The table covers 15 films with (010) faces. For each one it lists the ionisation energy, electron affinity and minimum direct gap, as calculated in GPAW with HSE06@PBE. The structures used here had already been relaxed with another method, PBE.

```
crystal,crystal structure,film,ionisation energy (eV),electron affinity (eV),minimum direct gap (eV)
MgBe3O4(010),Cm,7.1 Å,7.2,1.643,5.555
YAl3N4(010),Cm,8.2 Å,5.1,2.146,3.053
NaAlO2(010),Pna2_1,10.6 Å,7.0,2.371,4.681
HfO2(010),Pca2_1,15.1 Å,8.2,2.937,5.359
GaAlN2(010),Pmc2_1,16.5 Å,6.6,3.211,3.550
Si2Ge(010),Imm2,"11.8 Å, H-capped",4.9,3.339,1.585
MgZnO2(010),C2/m,7.6 Å,6.2,3.780,2.503
GaAlP2(010),Pmc2_1,20.2 Å,5.9,3.816,2.351
Al2GaSb3(010),Imm2,19.8 Å,5.0,3.848,1.520
Al2GaInP4(010),Cm,7.9 Å,6.0,3.853,2.395
MgZn3O4(010),Cm,6.6 Å,7.4,3.943,3.484
ZnGeN2(010),Pna2_1,16.2 Å,7.0,4.125,2.839
Al3GaAs3P(010),Cm,10.0 Å,5.7,4.214,1.879
HfSnO4(010),Cmmm,13.8 Å,8.7,5.210,3.538
GeSnO4(010),P2_12_12,10.2 Å,8.8,5.906,2.976
```

In most cases, going to a crystal with a larger minimum direct gap also brings a higher ionisation energy. The tendency does not hold everywhere. Take NaAlO2(010) and GeSnO4(010): NaAlO2(010) has the larger minimum direct gap, 4.681 eV against 2.976 eV, but its ionisation energy of 7.0 eV is lower than the 8.8 eV of GeSnO4(010). MgBe3O4(010) and HfSnO4(010) likewise do not follow the tendency. With 5.555 eV, MgBe3O4(010) has the larger minimum direct gap (compared with 3.538 eV for HfSnO4(010)), but the ionisation energy of MgBe3O4(010) is lower, 7.2 eV as opposed to 8.7 eV.